The elastic constant C44 and Young's modulus of crystals of space group Pm-3m that contain tin

For 8 crystals of space group Pm-3m that contain tin we compute the elastic constant C44 and Young's modulus with SevenNet-0, using SevenNet, and collect the results in the table below.

```
crystal	C44 (GPa)	Young's modulus (GPa)
Ca3SnO	34.5	77
Ca3SnSe	14.6	60
Ca3SnS	15.3	57
Fe13Sn3	45.8	53
SrSn3Te4	10.2	48
Sn	8.1	46
ZnSn3Te4	7.8	42
MnSn3Te4	5.8	38
```

The Young's modulus and the elastic constant C44 largely move together: where the Young's modulus is higher, the elastic constant C44 is usually higher too. One exception concerns Ca3SnSe and Fe13Sn3: Ca3SnSe has the higher Young's modulus, 60 GPa compared with 53 GPa, but its elastic constant C44, 14.6 GPa, is lower than the 45.8 GPa of Fe13Sn3. A mean Young's modulus of 65 GPa characterizes the 3 crystals that contain calcium, compared with 45 GPa for the others. Replacing one element by the next heavier member of its group does not shift the Young's modulus consistently: Ca3SnO 77 GPa, Ca3SnS 57 GPa, Ca3SnSe 60 GPa. For the Young's modulus, Ca3SnO marks the upper end of the table at 77 GPa, and MnSn3Te4 marks the lower end at 38 GPa.